Birefringence and mean nearest-neighbour distance for crystals that contain oxygen

This table gives the birefringence and mean nearest-neighbour distance of 8 crystals that contain oxygen. The values come from PBEsol calculations run in VASP.

| crystal | birefringence, extraordinary less ordinary index | mean nearest-neighbour distance (Å) |
|---|---|---|
| KGaSnO4 (P6_3) | -0.0342 | 1.99 |
| MgSc2O4 (spinel) | 0.0000 | 2.05 |
| Ba2NaClO6 (Fm-3m) | 0.0000 | 1.99 |
| Ba2SrSO6 (Fm-3m) | 0.0000 | 2.00 |
| Hf2GeO6 (P-3m1) | -0.0539 | 2.10 |
| SiPb6O8 (F-43m) | 0.0000 | 2.01 |
| WTeO6 (R-3) | 0.0729 | 1.91 |
| ZrSiO4 (I4_1/a) | -0.0124 | 1.74 |

Knowing the birefringence of a crystal here gives no clear hint about its mean nearest-neighbour distance.

The calculations cover crystals that may never have been made. Some of them exist only on paper.